**Crystals that contain hafnium: basal-plane Drude plasma energy and basal-plane phonon-limited resistivity at 300 K**

Listed below are the basal-plane Drude plasma energy and basal-plane phonon-limited resistivity at 300 K of 8 crystals that contain hafnium. All values were obtained from calculations with PBEsol in the unnamed plane-wave code.

```
crystal	basal-plane Drude plasma energy (eV)	basal-plane phonon-limited resistivity at 300 K (μΩ cm)
ScHfSb (P4/nmm)	4.049	29
HfNiRuSi2 (I-4m2)	3.991	26
HfTaVN3 (P-6)	2.918	48
Hf2CN (R3m)	4.191	16
ScHfN2 (P4/mmm)	6.978	9
HfAl2 (I4/mmm)	5.684	15
HfTi2CN2 (I4/mmm)	6.082	32
Hf2CN (P4/mmm)	6.338	12
```

The highest basal-plane phonon-limited resistivity at 300 K in the table is found for HfTaVN3 (48 μΩ cm), the lowest for ScHfN2 (9 μΩ cm). As a rule, the crystals with the higher basal-plane Drude plasma energy are those with the lower basal-plane phonon-limited resistivity at 300 K. An exception is found in HfTi2CN2 and HfNiRuSi2: HfTi2CN2 has the higher basal-plane Drude plasma energy of the two (6.082 eV against 3.991 eV), yet its basal-plane phonon-limited resistivity at 300 K is higher than that of HfNiRuSi2 (32 μΩ cm against 26 μΩ cm).